### Distance to the site's neighbours and change in volume per atom of bismuth-doped crystals

The numbers in this table are calculated, not measured: distance to the site's neighbours and change in volume per atom for 8 bismuth-doped crystals, from N12 runs in VASP.

```
crystal     crystal structure                      defect  mean distance to neighbours (Å)  change in volume (%)
ZrSiO4               I4_1/amd  Bi-doped, cell of 48 atoms                            2.027                  3.85
Cu                        fcc  Bi-doped, cell of 27 atoms                            2.680                  5.29
Ti2AlN               P6_3/mmc  Bi-doped, cell of 32 atoms                            2.717                  4.02
Ge                    diamond  Bi-doped, cell of 32 atoms                            2.721                  3.30
ZnGeAs2                 I-42d  Bi-doped, cell of 32 atoms                            2.737                  2.90
Cu2ZnSnSe4              I-42m  Bi-doped, cell of 40 atoms                            2.805                  4.28
HgTe              zinc blende  Bi-doped, cell of 32 atoms                            3.026                  2.20
Ca3SiO                   Imma  Bi-doped, cell of 40 atoms                            3.372                  1.31
```

- Change in volume per atom and distance to the site's neighbours tend to move in opposite directions here: where the change in volume per atom is larger, the distance to the site's neighbours is mostly smaller.
- Compare Bi-doped Cu2ZnSnSe4 with Bi-doped ZrSiO4: change in volume per atom is 4.28 % and 3.85 %, distance to the site's neighbours is 2.805 Å and 2.027 Å. So Bi-doped Cu2ZnSnSe4 has the larger change in volume per atom but the larger distance to the site's neighbours.
- The distance to the site's neighbours of Bi-doped Ca3SiO is largest in the table at 3.372 Å, while that of Bi-doped ZrSiO4 is smallest at 2.027 Å.